Values of volume per atom and density obtained for crystals of space group Pmma

For 12 crystals of space group Pmma, the volume per atom and density were calculated with PBE using the unnamed code, and the results are given in the following table. No calculation was needed for the mean atomic mass, which was derived from the formula of each crystal.

| crystal | volume per atom (Å³) | mean atomic mass (u) | density (g/cm³) |
|---|---|---|---|
| Si | 22.45 | 28.09 | 2.1 |
| KZr | 39.16 | 65.16 | 2.8 |
| Ti3Al | 16.82 | 42.65 | 4.2 |
| Te | 36.13 | 127.60 | 5.9 |
| SnO | 18.48 | 67.35 | 6.1 |
| KRe | 30.27 | 112.65 | 6.2 |
| NbSi | 15.72 | 60.50 | 6.4 |
| Nb2PdSe4 | 20.24 | 86.87 | 7.1 |
| NiGe | 13.32 | 65.66 | 8.2 |
| OsBr | 25.11 | 135.07 | 8.9 |
| PtAs | 16.77 | 135.00 | 13.4 |
| AgW | 16.65 | 145.86 | 14.6 |

A higher mean atomic mass was usually found in the crystals whose density was higher. Compared with Te, NiGe had a higher density, 8.2 g/cm³ against 5.9 g/cm³, and yet a lower mean atomic mass, 65.66 u against 127.60 u, contrary to the tendency.

Although the atoms of Te were heavier on average, Te was less dense than NiGe. This was because each atom occupied more volume, 36.13 Å³ compared with 13.32 Å³. The highest density in the table was that of AgW (14.6 g/cm³), and the lowest was that of Si (2.1 g/cm³).